Listed below are 14 crystals that contain iron together with their maximum atomic spin moments. These values were obtained from BEEF-vdW calculations in VASP 6.6.1. The crystal structures used here had previously been relaxed with PBEsol. The mean atomic mass is not a calculated result. It follows directly from the chemical formula.

| crystal | structure | mean atomic mass (u) | max. spin moment of an atom (μB) |
|---|---|---|---|
| FeAu7 | Fm-3m | 179.33 | 3.0 |
| FeIr7 | Fm-3m | 175.17 | 2.9 |
| GaFe2AgTe4 | Aem2 | 99.96 | 2.9 |
| GaFe2AgTe4 | Fmm2 | 99.96 | 2.9 |
| GaFe2AgTe4 | P1 | 99.96 | 2.9 |
| FeRu7 | Fm-3m | 95.42 | 1.8 |
| Fe3Ni2Pt | Pmma | 80.00 | 2.8 |
| Fe6SiPb | R-3m | 71.29 | 2.5 |
| FeCu7 | Fm-3m | 62.58 | 2.4 |
| CrFeCoGe | F-43m | 59.85 | 1.7 |
| GaFe3Co4 | P4/mmm | 59.12 | 2.8 |
| Fe3Co2 | I4/mmm | 57.08 | 2.7 |
| Fe2Co5Ni2Si | P4/mmm | 55.18 | 2.5 |
| Fe2O3 | R-3c | 31.94 | 0.9 |

The data indicate that maximum atomic spin moment and mean atomic mass tend to increase together. A larger maximum atomic spin moment is mostly accompanied by a higher mean atomic mass. This does not hold for GaFe3Co4 and FeRu7. The maximum atomic spin moment is 2.8 μB for GaFe3Co4 and 1.8 μB for FeRu7, whereas the mean atomic mass is 59.12 u for GaFe3Co4 and 95.42 u for FeRu7, so that the mean atomic mass of GaFe3Co4 is lower. The largest maximum atomic spin moment in the table belongs to FeAu7 (3.0 μB). The smallest belongs to Fe2O3 (0.9 μB).